### Computed work function and mean nearest-neighbour distance of films that contain selenium

The table lists the work function and mean nearest-neighbour distance of 8 films that contain selenium, calculated with r2SCAN in VASP 6.6.1.

| crystal | crystal structure | film | work function (eV) | mean nearest-neighbour distance (Å) |
|---|---|---|---|---|
| TaNbSe8(100) | P422 | 11.8 Å | 5.40 | 2.58 |
| Mo3Se2O4(111) | – | 8 Å, Se at the surface | 5.10 | 2.21 |
| Cu2GeSe3(010) | Imm2 | 5.8 Å | 4.89 | 2.34 |
| KNi2Se2(101) | I4/mmm | 11.1 Å | 4.32 | 2.49 |
| Sn3TeSe2(11-20) | P-3m1 | 6.5 Å | 4.20 | 2.89 |
| SnSe(110) | rock salt | 18.9 Å | 4.18 | 2.87 |
| Cs2PdPt2Se4(110) | Fmmm | 11.4 Å | 4.05 | 2.70 |
| Hf2SeN2(10-11) | P-3m1 | 11.2 Å | 3.33 | 2.20 |

Ordering the crystals by mean nearest-neighbour distance does not produce a recognizable trend in the work function. The work function spans from 3.33 eV for Hf2SeN2(10-11) to 5.40 eV for TaNbSe8(100). The mean nearest-neighbour distance of Mo3Se2O4(111) (2.21 Å) is close to that of Hf2SeN2(10-11) (2.20 Å), whereas their work function differs clearly, 5.10 eV compared with 3.33 eV.